## Overview of the calculated elastic constant C33, elastic constant C11, Debye temperature and elastic constant C44 of crystals that contain rubidium

The elastic constant C33, elastic constant C11, Debye temperature and elastic constant C44 reported here for 8 crystals that contain rubidium are calculated values. They were obtained with UPET 0.3.1, using PET-OMat-S.

| crystal | C33 (GPa) | C11 (GPa) | elastic Debye temperature (K) | C44 (GPa) |
|---|---|---|---|---|
| RbKSr6 (P-6m2) | 20 | 14 | 117 | 3.91 |
| CsRbICl (P4mm) | 10 | 17 | 104 | 2.61 |
| Rb5Cd2As3 (I4/mmm) | 35 | 28 | 160 | 11.87 |
| Rb2GaTlCl6 (P4/mmm) | 38 | 38 | 163 | 5.26 |
| RbLiSe (P4/nmm) | 30 | 41 | 215 | 12.00 |
| RbSr3AsSe2 (P4/mmm) | 92 | 59 | 202 | 11.20 |
| Cs2RbGa9 (I-4m2) | 63 | 60 | 226 | 21.54 |
| RbAlC2O6 (R-3) | 62 | 173 | 479 | 19.03 |

The elastic constants C44 and Debye temperatures in the table are broadly correlated: crystals with a higher elastic constant C44 mostly show a higher Debye temperature. One deviation from the trend is found when Rb5Cd2As3 is compared with Rb2GaTlCl6: with a higher elastic constant C44 (11.87 GPa against 5.26 GPa), Rb5Cd2As3 nevertheless has a Debye temperature that is lower (160 K against 163 K). The highest elastic constant C44 in the table is found for Cs2RbGa9, at 21.54 GPa, and the lowest for CsRbICl, at 2.61 GPa. No conclusion about the synthesis of all of these crystals can be drawn from calculations of this type, and some of them have been described only on paper.